For this exercise I calculated the work function and density of states near the Fermi level of 12 films that contain nickel with r2SCAN+rVV10, running the unnamed code, and collected the results in the table below. Before these calculations, I relaxed the crystal structures with a different method, PBE.

| crystal | crystal structure | film | work function (eV) | DOS within 0.2 eV of the Fermi level (states/eV per atom) |
|---|---|---|---|---|
| Al4NiCu2(11-20) | R3m | 6.9 Å | 4.269 | 0.488 |
| Co2NiSi6(100) | I4/mmm | 7.6 Å | 5.142 | 0.495 |
| Al2Ni3Cu3(11-20) | R-3m | 6.1 Å | 4.918 | 0.564 |
| Fe3Co2Ni(11-20) | P-3m1 | 8.0 Å | 4.921 | 0.570 |
| NiPtSi(11-20) | P3m1 | 5.8 Å | 5.010 | 0.619 |
| ZrNiRuSi2(100) | I-4m2 | 7.7 Å | 4.609 | 0.683 |
| Fe2CoNi(010) | Cm | 7.5 Å | 4.234 | 0.704 |
| FeNi(101) | P4/mmm | 10.3 Å | 5.021 | 0.724 |
| MnCo2Ni(110) | Pmm2 | 4.1 Å | 4.712 | 0.740 |
| HfNi4As2(001) | – | 8 Å, Ni at the surface | 4.697 | 0.786 |
| Ni3RuN(010) | C2/m | 8.9 Å | 4.996 | 0.882 |
| NiRu5(100) | Pmn2_1 | 6.8 Å | 4.588 | 1.361 |

The work function ranges from 4.234 eV for Fe2CoNi(010) up to 5.142 eV for Co2NiSi6(100). Work function does not follow density of states near the Fermi level here in any way I can make out.